Band gaps of crystals that contain oxygen

For 14 crystals that contain oxygen, we calculated the band gaps with mBJ, using VASP. The results are collected in the following table. Before these calculations, all structures were relaxed with PBEsol. Keep in mind that the mean atomic mass comes from the chemical formula, not from the calculations.

```
crystal     structure  band gap (eV)  mean atomic mass (u)
NbSbO4           Cmmm           0.58                 46.44
HfSi2GeO8       I-4m2           3.09                 36.27
Sr2HfTiO6        Pmm2           3.34                 49.76
SrSnO3           Imma           3.40                 50.87
BaSrHfTiO6      F-43m           3.60                 54.73
MgSnO3            R32           4.10                 38.20
YGaIn2O6           R3           4.11                 48.43
SiGe3O8            P2           4.32                 31.16
SrHf2PbO6    P4_2/mcm           4.37                 74.78
RbLaO2           R-3m           4.90                 64.09
LuScO3          P-3m1           4.94                 53.58
Zr3GeO8         I-42m           5.10                 39.52
SnSiO4          F-43m           5.16                 35.13
ZrHf3O8         I-42m           5.73                 62.89
```

Knowing the mean atomic mass of a crystal here does not tell you much about its band gap.